## Calculated volume per atom and density for crystals of space group C2/m that contain selenium

The values below were calculated, not measured. They cover volume per atom and density for 7 crystals of space group C2/m that contain selenium and were obtained with PBE+D3(BJ) in VASP. The mean atomic mass needed no calculation beyond the formula.

```
crystal	mean atomic mass (u)	volume per atom (Å³)	density (g/cm³)
Ta2Se3S2	95	21.7	7.240
TiSn2Se6	84	23.9	5.854
P2Se3	60	21.1	4.714
HfSn2Se6	99	25.4	6.469
ZrSn2Se6	89	25.4	5.839
Se	79	22.1	5.944
Bi4Se3	153	29.8	8.538
```

Of the crystals listed, Bi4Se3 had the largest volume per atom, 29.8 Å³, and P2Se3 the smallest volume per atom, 21.1 Å³. A tendency showed between mean atomic mass and volume per atom: the two mostly rose together. Ta2Se3S2 and TiSn2Se6 did not fit the tendency. Ta2Se3S2 had the higher mean atomic mass, 95 u against 84 u, and still the smaller volume per atom, 21.7 Å³ against 23.9 Å³.